## Results for films that contain gallium: band gap and mean nearest-neighbour distance

The following table holds the band gap and mean nearest-neighbour distance of 14 films that contain gallium. Each value was obtained from an r2SCAN calculation in the unnamed code.

\begin{tabular}{lrrrr}
\hline
crystal & crystal structure & film & band gap (eV) & mean nearest-neighbour distance (Å) \\
\hline
Ti2GaC(11-20) & P6\_3/mmc & 7.6 Å & 0.0 & 2.207 \\
Lu2AlGaB8(010) & Amm2 & 9.2 Å & 0.0 & 1.961 \\
GaInSb2(11-20) & R3m & 6.7 Å & 0.3 & 2.699 \\
GaCuO2(100) & Pna2\_1 & 13.3 Å & 0.4 & 1.853 \\
GaIn3Te4(100) & I-42m & 12.4 Å & 0.5 & 2.875 \\
Al2Ga3Sb4As(100) & Imm2 & 8.6 Å & 0.8 & 2.588 \\
Al2Ga3InSb6(010) & Cm & 19.7 Å & 0.8 & 2.667 \\
Ga6Sb2AsP3(100) & C2 & 18.4 Å & 1.0 & 2.418 \\
GaInSbAs(11-20) & R3m & 8.8 Å & 1.1 & 2.569 \\
AlGaAsP(010) & Cm & 17.7 Å & 1.3 & 2.375 \\
GaIn3P4(010) & Cm & 10.2 Å & 1.4 & 2.444 \\
AlGaTeO6(100) & P-42\_1m & 9.1 Å & 1.8 & 1.874 \\
GaAlP2(11-20) & P3m1 & 9.6 Å & 2.0 & 2.332 \\
ScZnGaO4(11-20) & R3m & 4.9 Å & 3.0 & 1.908 \\
\hline
\end{tabular}

The mean nearest-neighbour distance hardly separates GaCuO2(100) (1.853 Å) from AlGaTeO6(100) (1.874 Å). The band gap does, with 0.4 eV against 1.8 eV. The mean nearest-neighbour distance and the band gap show no clear relation in this table. Of the crystals in the table, 3 contain oxygen. Their band gap averages 1.7 eV, against 0.8 eV for the others.